# Calculated gap between filled and empty levels and maximum atomic spin moment of point defects in crystals that contain fluorine

Values of gap between filled and empty levels and maximum atomic spin moment are given for 15 point defects in crystals that contain fluorine. All were calculated with PBEsol in VASP 6.6.1. The crystal structures were relaxed beforehand with PBE.

```
crystal,crystal structure,defect,gap between filled and empty levels (eV),max. spin moment of an atom (μB)
BeF2,P3_121,"F vacancy, cell of 26 atoms",1.72,0.16
RbBiF6,R-3,"F interstitial, +2% biaxial strain in the (0001) plane, cell of 25 atoms",1.11,0.45
CsBe2BO3F2,R32,"Ge-doped, cell of 36 atoms",0.96,0.31
BaPdF4,I4/mcm,"H interstitial, cell of 25 atoms",0.47,0.83
NaSb3F10,P6_3,"Pb-doped, cell of 28 atoms",0.44,0.28
CsHgF3,P4/mmm,"H interstitial, +2% biaxial strain in the (001) plane, cell of 31 atoms",0.40,0.34
KAuF4,I4/mcm,"O-doped, cell of 24 atoms",0.33,0.64
CaZnF4,I4_1/a,"F vacancy, cell of 23 atoms",0.30,0.27
CaAlF5,C2/c,"Pb-doped, cell of 28 atoms",0.09,0.30
Mg3ZnF8,Pmmm,"Ag-doped, cell of 36 atoms",0.02,0.58
BaF2,fluorite,"Ba vacancy, cell of 23 atoms",0.00,0.15
CaF2,I4/mmm,"Sc-doped, +1% biaxial strain in the (001) plane, cell of 24 atoms",0.00,0.73
KAgGeF6,F-43m,"Al-doped, cell of 36 atoms",0.00,0.20
AlF3,ReO3 type,"Ti-doped, cell of 32 atoms",0.00,0.92
KMgF3,cubic perovskite,"Bi-doped, cell of 35 atoms",0.00,0.49
```

Sorting the entries by maximum atomic spin moment does not bring the gap between filled and empty levels into any clear order. Of all entries, Ti-doped AlF3 has the largest maximum atomic spin moment, 0.92 μB, and the Ba vacancy in BaF2 the smallest maximum atomic spin moment, 0.15 μB.